### Table of formation energy and band gap for crystals of space group Pbca

For 8 crystals of space group Pbca, the table shows the formation energy and band gap. These were obtained from r2SCAN calculations in the unnamed code. The mean atomic mass follows directly from the formula. No calculation is needed for it.

| crystal | formation energy (eV/atom) | band gap (eV) | mean atomic mass (u) |
|---|---|---|---|
| TiO2 | -3.327 | 2.74 | 27 |
| NbSb2O6 | -1.867 | 0.00 | 48 |
| NbO2 | -2.715 | 0.00 | 42 |
| VO2 | -2.623 | 0.00 | 28 |
| CdSb | -0.102 | 0.36 | 117 |
| NbBi2O6 | -1.798 | 0.00 | 67 |
| CdAs | -0.163 | 0.46 | 94 |
| ZnSb | -0.063 | 0.35 | 94 |

For these crystals, the mean atomic mass and the band gap appear unrelated.